Results for germanium vacancies, maximum shift of a host atom and defect formation energy

Here are the calculated maximum shift of a host atom and defect formation energy for 14 germanium vacancies, obtained with PET-OMat-S in UPET.

| crystal | crystal structure | defect | max. shift of a host atom (Å) | defect formation energy (eV) |
|---|---|---|---|---|
| Si4Ge3Sn | Pm | Ge vacancy (site 1 of 3), +0.75% biaxial strain in the (100) plane, cell of 31 atoms | 2.15 | 1.68 |
| Si3Ge4Sn | R3m | Ge vacancy (site 6 of 8), cell of 47 atoms | 2.13 | 2.55 |
| Si2GeC | Cmm2 | Ge vacancy (site 2 of 2), cell of 31 atoms | 1.75 | 0.95 |
| GeAsSe | – | Ge vacancy (site 1 of 2), sheet, cell of 23 atoms | 1.01 | 2.09 |
| Ge7C | R3m | Ge vacancy (site 1 of 3), −1.6% biaxial strain in the (111) plane, cell of 31 atoms | 0.55 | 1.06 |
| Si6GeSn | P-42m | Ge vacancy, cell of 31 atoms | 0.54 | 2.58 |
| Si5Ge | C2/m | Ge vacancy, cell of 35 atoms | 0.44 | 3.44 |
| SiGe6 | C2/m | Ge vacancy (site 2 of 6), cell of 41 atoms | 0.41 | 2.39 |
| SiGe2 | P3m1 | Ge vacancy (site 7 of 8), cell of 35 atoms | 0.36 | 3.34 |
| Si5Ge3 | C2/c | Ge vacancy (next to 1 Ge and 3 Si), cell of 31 atoms | 0.33 | 3.36 |
| Zn2GeO4 | I-42d | Ge vacancy, cell of 27 atoms | 0.30 | 10.69 |
| Ge2SiN4 | Cc | Ge vacancy (site 1 of 2), cell of 27 atoms | 0.15 | 7.83 |
| Ti10Si3Ge3 | P-62m | Ge vacancy, cell of 31 atoms | 0.07 | 3.62 |
| GeC | – | Ge vacancy, sheet, cell of 31 atoms | 0.04 | 9.35 |

The defect formation energy is highest for the Ge vacancy in Zn2GeO4 (10.69 eV) and lowest for the Ge vacancy in Si2GeC (0.95 eV). As a tendency, a larger maximum shift of a host atom goes with a lower defect formation energy. The Ge vacancy in Si3Ge4Sn and the Ge vacancy in Ge7C go against this. The maximum shift of a host atom of the Ge vacancy in Si3Ge4Sn is larger (2.13 Å against 0.55 Å), but its defect formation energy is higher (2.55 eV against 1.06 eV). The energies given are for neutral defects, and the atoms added or removed are exchanged with the pure elements.